# Data set on point defects in crystals that contain phosphorus: density of states near the Fermi level and defect formation energy

In the table, 11 point defects in crystals that contain phosphorus are listed together with their density of states near the Fermi level and defect formation energy, obtained from PBEsol calculations performed in the unnamed code.

```
crystal     crystal structure                                                                              defect  DOS within 0.4 eV of the Fermi level (states/eV per atom)  defect formation energy (eV)
InBP2                     R3m                                           P vacancy (4-fold site), cell of 27 atoms                                                      0.136                          -0.4
GaInP2                   R-3m                                                  Ga-on-P antisite, cell of 28 atoms                                                      0.334                          -0.1
SrCaCu2P2               P-3m1                                                        Cu vacancy, cell of 23 atoms                                                      0.174                           0.7
Ta2Mo2AsP3                 Cm                                    As-on-P antisite (site 3 of 3), cell of 24 atoms                                                      0.364                           0.9
SrPt3P                 P4/nmm                                                   Pt interstitial, cell of 31 atoms                                                      0.316                           1.2
LaRu4P12                 Im-3                                                   Ru interstitial, cell of 35 atoms                                                      0.181                           1.5
Nb2W2AsP3                Fmm2                                                         W vacancy, cell of 23 atoms                                                      0.328                           1.6
AlB2AsP2                   Cm  B vacancy (next to 4 P), +3% biaxial strain in the (10-10) plane, cell of 23 atoms                                                      0.281                           2.1
Sc7P3                  P6_3mc                                          Sc vacancy (site 1 of 3), cell of 39 atoms                                                      1.025                           2.6
NiMoP                   P-62m                                           P vacancy (3-fold site), cell of 26 atoms                                                      0.643                           3.3
Ta2WMoP4                 Amm2                            P vacancy (next to 1 Mo, 4 Ta and 1 W), cell of 23 atoms                                                      0.449                           3.9
```

The defect formation energies range from -0.4 eV for the P vacancy in InBP2 to 3.9 eV for the P vacancy in Ta2WMoP4. A broad positive relation between defect formation energy and density of states near the Fermi level is observed: a higher defect formation energy mostly goes with a higher density of states near the Fermi level.

Compare the Ru interstitial in LaRu4P12 and the Ga-on-P antisite in GaInP2: the defect formation energy is higher for the Ru interstitial in LaRu4P12 (1.5 eV against -0.1 eV), whereas the density of states near the Fermi level of the Ru interstitial in LaRu4P12 is lower (0.181 states/eV per atom against 0.334 states/eV per atom). This does not follow the tendency. The mean defect formation energy is 2.7 eV among the 3 crystals that contain molybdenum and 1.1 eV among those that do not.

All defects are taken as neutral. Their energies are given for exchange of atoms with the pure elements.